**Ionisation energy, minimum direct gap and electron affinity of films with (111) faces**

For 14 films with (111) faces, the ionisation energy, minimum direct gap and electron affinity given below were calculated with HSE06@PBE, using GPAW. Structural relaxation preceded these calculations and was performed with PBEsol.

```
crystal	crystal structure	film	ionisation energy (eV)	minimum direct gap (eV)	electron affinity (eV)
SrF2(111)	fluorite	16.6 Å	9.5	8.549	1.0
SrCl2(111)	fluorite	4.0 Å	8.2	6.535	1.9
CaBrCl(111)	–	8 Å, Br at the surface	8.3	6.483	2.0
Cs2HfCl6(111)	Fm-3m	11.9 Å	7.8	5.863	2.0
PbF2(111)	fluorite	17.0 Å	7.6	5.651	2.1
SnF2(111)	fluorite	13.4 Å	6.3	4.769	1.7
Mg2OsH6(111)	Fm-3m	15.3 Å	6.0	4.558	1.4
Cs2SnCl6(111)	Fm-3m	17.9 Å	7.8	4.101	3.7
Cs2TeCl6(111)	Fm-3m	6.0 Å	6.5	3.829	3.0
Na4Li2S3(111)	–	11 Å, Li at the surface	5.9	3.722	2.2
Na2O(111)	antifluorite	16.0 Å	4.3	3.052	1.3
Si(111)	diamond	12.5 Å, H-capped	5.1	2.451	3.5
Mg2Si(111)	antifluorite	14.6 Å	3.5	1.761	2.6
Na3AgO2(111)	–	13 Å, Ag at the surface	5.6	1.530	4.0
```

- The minimum direct gap is largest for SrF2(111), at 8.549 eV, and smallest for Na3AgO2(111), at 1.530 eV.
- The minimum direct gap and the ionisation energy tend to increase together across the table.
- Contrary to this tendency, the ionisation energy of SnF2(111) (6.3 eV) is lower than that of Cs2SnCl6(111) (7.8 eV), even though the minimum direct gap of SnF2(111) (4.769 eV) is larger than that of Cs2SnCl6(111) (4.101 eV).
- The mean minimum direct gap is 6.323 eV for the 3 crystals that contain fluorine and 3.990 eV for the rest.